Here are calculated values for 15 crystals of space group I4mm, covering shear modulus and bulk modulus, obtained with PET-OMat-S using UPET 0.3.1.

```
crystal,shear modulus (GPa),bulk modulus (GPa)
InSnBi,5.75,43
BaCuSn3,16.53,47
Cu2AgAuSn2,25.75,80
AgAu5Pt6,28.42,169
EuAl3Ga,32.52,61
Li3Be4AgP4,34.24,71
CoPtRuSi6,39.66,156
AlNiAg,42.10,121
FeCo8Se3S5,44.62,122
ZrHfGa6,51.32,93
YbNi2SiGe,52.73,130
InFeMo,59.71,133
Fe2Co2NiPt3,60.14,181
MnFe2CoNi6Pd6,73.62,126
YSc2In2N5,104.00,164
```

- There is a general tendency for the shear modulus to be higher where the bulk modulus is higher, with some exceptions.
- The trend breaks for AgAu5Pt6 relative to ZrHfGa6, where a higher bulk modulus (169 GPa rather than 93 GPa) comes with a shear modulus that is lower, namely 28.42 GPa rather than 51.32 GPa.
- CoPtRuSi6 versus MnFe2CoNi6Pd6 breaks the pattern too. Although CoPtRuSi6 is the one with the higher bulk modulus (156 GPa, where MnFe2CoNi6Pd6 has 126 GPa), its shear modulus is lower, with 39.66 GPa for CoPtRuSi6 compared with 73.62 GPa for MnFe2CoNi6Pd6.
- Averaged over the 3 entries that contain tin, the shear modulus is 16.01 GPa, while the remaining crystals average 51.92 GPa.
- Of all the entries, YSc2In2N5 shows the highest shear modulus (104.00 GPa) and InSnBi the lowest (5.75 GPa).